The table lists volume per atom and formation energy for 15 crystals that contain terbium, calculated at the PBE level with VASP. Unlike the other columns, the mean atomic mass is fixed by the formula alone.

```
crystal      structure  volume per atom (Å³)  mean atomic mass (u)  formation energy (eV/atom)
TbCoAs        P6_3/mmc                  18.5                    98                      −0.854
TbNi4P2       P4_2/mnm                  13.0                    65                      −0.836
Tb2NiSi2          C2/m                  19.1                    87                      −0.805
TbMnIrAs2       P4/nmm                  18.4                   111                      −0.621
Tb3MnB7           Cmcm                  11.6                    55                      −0.581
TbMnSi            Pnma                  18.6                    81                      −0.525
TbNi4B          P6/mmm                  12.4                    67                      −0.492
Tb3Ni8B6          Fmmm                  11.2                    59                      −0.448
TbCo6Ge6        P6/mmm                  13.6                    73                      −0.336
Tb2Mn12B7           Pm                  10.6                    50                      −0.238
Tb11Cr4In9        Cmmm                  25.2                   125                      −0.223
NdTb2Mn11B4     P6/mmm                  13.2                    62                      −0.173
TbZnIn2Ni12       Pmm2                  13.2                    72                      −0.115
TbCrPb            Pnma                  24.7                   139                      −0.051
Tb4V2C           Fd-3m                  22.7                   107                       0.231
```

The volume per atom appears unrelated to the formation energy within this set. The formation energy is highest for Tb4V2C, at 0.231 eV/atom, and lowest for TbCoAs, at −0.854 eV/atom.